The table lists the bulk modulus, transverse speed of sound and density of 12 crystals that contain strontium, calculated with PET-OMAD-S in UPET.

```
crystal                    bulk modulus (GPa)  transverse speed of sound (km/s)  density (g/cm³)
SrSn (Cmcm)                                33                             1.983              5.1
SrCa3 (Cu3Au type)                         16                             1.989              2.0
SrCa5 (C2/m)                               17                             2.060              1.9
Sr5Ge3H (I4/mcm)                           32                             2.182              4.4
BaSrAl8 (C2/m)                             51                             2.512              3.3
Sr3Ga3Si2GeH3 (R3)                         51                             2.822              4.6
SrCa2BiN (P4/mmm)                          52                             2.908              5.3
BaSrFe4P4 (Cmmm)                           91                             3.182              5.7
SrGa2P2 (P6_3/mmc)                         59                             3.204              4.4
Sr6HfO8 (Fm-3m)                            93                             3.328              5.4
SrCa3Si8 (C222)                            60                             3.646              2.9
SrSnO3 (cubic perovskite)                 153                             3.812              6.3
```

As a rule, a higher density goes with a higher bulk modulus, though not in every case. SrSn and SrCa3Si8 run against this tendency. Although the density of SrSn is higher, 5.1 g/cm³ as against 2.9 g/cm³, its bulk modulus (33 GPa) is lower than that of SrCa3Si8 (60 GPa). Averaged over the 4 crystals that contain calcium, the density is 3.0 g/cm³, compared with 4.9 g/cm³ for the rest. The density is highest for SrSnO3 (6.3 g/cm³) and lowest for SrCa5 (1.9 g/cm³).